The data set covers 11 crystals that contain sodium. Their Debye temperature, minimum optical phonon frequency and volume per atom are computed values, from SevenNet-l3i5 calculations run in SevenNet.

```
crystal     structure  elastic Debye temperature (K)  min. optical phonon at Γ (cm⁻¹)  volume per atom (Å³)
Na7InO4          Cmmm                          272.0                            −83.1                 17.46
Na2HIO           Pnma                          154.7                             23.5                 25.22
Na3AsSe3          R3c                          151.0                             42.1                 26.48
Na3CaBiSe4      P-43m                          143.0                             44.9                 32.93
NaLaTiO4         I4mm                          475.1                             62.6                 13.15
NaLiY2Se4          Cm                          258.1                             63.9                 24.70
Na4LiF5          R-3m                          448.9                             75.6                 12.04
NaLiBi2O6          R3                          248.4                             83.2                 14.09
NaCuF2         P4/mmm                          266.3                             93.5                 12.10
Na2AlIn         F-43m                          186.5                            118.8                 23.56
NaYSi2O6       P4/mmm                          799.7                            149.3                  9.30
```

Sorting the table by volume per atom shows that the Debye temperature is mostly lower where the volume per atom is larger, though not in every case. One counter-example is Na7InO4, whose volume per atom of 17.46 Å³ is larger than the 14.09 Å³ of NaLiBi2O6. Even so, its Debye temperature is higher, at 272.0 K compared with 248.4 K.

Imaginary phonon frequencies appear in the table with a minus sign. A structure with one or more of these is not stable in this form.